The table below lists the effective hole mass, effective electron mass and band gap of 13 crystals of four elements, as calculated with BLYP in SIESTA. All crystal structures had been relaxed with PBE before the present calculations were made.

\begin{tabular}{lrrrr}
\hline
crystal & structure & hole mass (mₑ) & electron mass (mₑ) & band gap (eV) \\
\hline
ScGaIn3N5 & R3m & 0.5 & 0.10 & 0.45 \\
Al4GaAs4P & R3m & 0.2 & 0.11 & 1.34 \\
Al2Ga3AsP4 & R3m & 0.2 & 0.13 & 1.39 \\
ScIn2BN4 & Pm & 0.8 & 0.20 & 1.03 \\
Mg14SiGeN12 & I222 & 1.2 & 0.22 & 1.71 \\
NaScSn2O6 & I-42m & 1.0 & 0.32 & 1.36 \\
BaAl2SnO6 & R3 & 1.4 & 0.33 & 1.83 \\
ScAlGa2O6 & R3 & 2.2 & 0.37 & 3.37 \\
Cs2Ca2Br3Cl3 & P-3m1 & 1.4 & 0.62 & 4.27 \\
NaHf2HO5 & Cm & 1.6 & 0.64 & 3.03 \\
Al2GeSnO6 & R3 & 1.9 & 0.73 & 1.21 \\
NaScTi2O6 & I-42m & 1.0 & 1.27 & 2.08 \\
NaZr2HO5 & Cm & 1.7 & 1.44 & 2.81 \\
\hline
\end{tabular}

In general, crystals with a larger effective electron mass also have a larger effective hole mass, although the relation is not strict. The tendency is not followed by NaScTi2O6 and ScAlGa2O6. Here NaScTi2O6 has the larger effective electron mass, 1.27 mₑ compared with 0.37 mₑ, while its effective hole mass of 1.0 mₑ is smaller than the value of 2.2 mₑ for ScAlGa2O6. Averaged over the 7 crystals that contain oxygen, the effective hole mass is 1.5 mₑ. For the others, the average is 0.7 mₑ.